**Formation energy, mean nearest-neighbour distance and density of crystals of space group P2/m**

We calculate the formation energy, mean nearest-neighbour distance and density of 10 crystals of space group P2/m with PBEsol, running Quantum ESPRESSO 7.5, and collect the results in this table. The formula alone fixes the mean atomic mass, so this column is not a calculated result.

| crystal | formation energy (eV/atom) | mean nearest-neighbour distance (Å) | mean atomic mass (u) | density (g/cm³) |
|---|---|---|---|---|
| CaHfCd4Sb4 | -0.19 | 2.9200 | 115.5 | 7.336 |
| Ta3NbC2 | -0.64 | 2.1775 | 110.0 | 13.363 |
| CaZrCd4Sb4 | -0.22 | 2.9184 | 106.8 | 6.743 |
| FeCo2Ni | -0.01 | 2.4610 | 58.1 | 9.116 |
| NbVS4 | -0.92 | 2.3448 | 45.3 | 4.372 |
| Ti2NbWO8 | -2.69 | 1.9659 | 41.7 | 6.369 |
| Sc2InBN4 | -0.93 | 1.7597 | 33.9 | 4.469 |
| YSc7N8 | -2.05 | 2.2345 | 32.2 | 4.640 |
| Ti3NbO8 | -3.02 | 1.9635 | 30.4 | 4.721 |
| Sc5AlN6 | -1.93 | 2.1840 | 28.0 | 4.340 |

The mean nearest-neighbour distance ranges from 1.7597 Å for Sc2InBN4 to 2.9200 Å for CaHfCd4Sb4. The mean nearest-neighbour distance and the formation energy tend to rise together: a larger mean nearest-neighbour distance usually comes with a higher formation energy. Ti2NbWO8 and Sc2InBN4 run against this tendency: Ti2NbWO8 has the larger mean nearest-neighbour distance (1.9659 Å against 1.7597 Å), yet its formation energy is lower (-2.69 eV/atom against -0.93 eV/atom). Ta3NbC2 and Sc5AlN6 match closely in mean nearest-neighbour distance (2.1775 Å against 2.1840 Å) and still differ clearly in formation energy (-0.64 eV/atom against -1.93 eV/atom).